# Films that contain molybdenum, calculated work function and density of states near the Fermi level

For 8 films that contain molybdenum, work function and density of states near the Fermi level were calculated with r2SCAN using GPAW 26.7.0. The results are tabulated below. The calculations use structures relaxed with PBE.

| crystal | crystal structure | film | work function (eV) | DOS within 0.2 eV of the Fermi level (states/eV per atom) |
|---|---|---|---|---|
| MoP2(010) | Cmc2_1 | 22.5 Å | 4.904 | 0.20 |
| MoC(10-10) | – | 10 Å, C at the surface | 4.433 | 0.38 |
| WMoSi4(100) | – | 8 Å, Si at the surface | 4.595 | 0.42 |
| W2MoSi6(010) | Fmmm | 7.9 Å | 4.582 | 0.47 |
| Nb2ReMo2(100) | – | 13 Å, Re at the surface | 4.487 | 0.67 |
| W4Mo(110) | C2/m | 8.5 Å | 4.420 | 0.71 |
| MoAs(100) | Pnma | 9.1 Å | 4.827 | 0.74 |
| Au2Mo3(001) | – | 8 Å, Au at the surface | 5.035 | 0.89 |

The highest density of states near the Fermi level is found for Au2Mo3(001) and the lowest density of states near the Fermi level for MoP2(010), at 0.89 states/eV per atom and 0.20 states/eV per atom. In this set, the work function does not follow the density of states near the Fermi level in any clear way.